# Crystals of space group P4_2/mnm that contain oxygen compared by lattice parameter c, Young's modulus and Poisson's ratio

The following table collects calculated lattice parameter c, Young's modulus and Poisson's ratio for 7 crystals of space group P4_2/mnm that contain oxygen. We obtain them with PET-MAD-S 1.6 in UPET.

| crystal | c (Å) | Young's modulus (GPa) | Poisson's ratio |
|---|---|---|---|
| CdO | 3.638 | 33.7 | 0.4412 |
| MgO | 3.271 | 111.7 | 0.3364 |
| ZnO | 3.254 | 95.4 | 0.3844 |
| HfO2 | 3.230 | 280.5 | 0.2908 |
| TiO2 | 2.952 | 298.2 | 0.2703 |
| GeO2 | 2.870 | 364.4 | 0.2437 |
| SiO2 | 2.666 | 529.6 | 0.1950 |

The Poisson's ratio ranges from 0.1950 for SiO2 to 0.4412 for CdO. If we rank the crystals by Poisson's ratio, we get the ranking by Young's modulus turned upside down, without exception.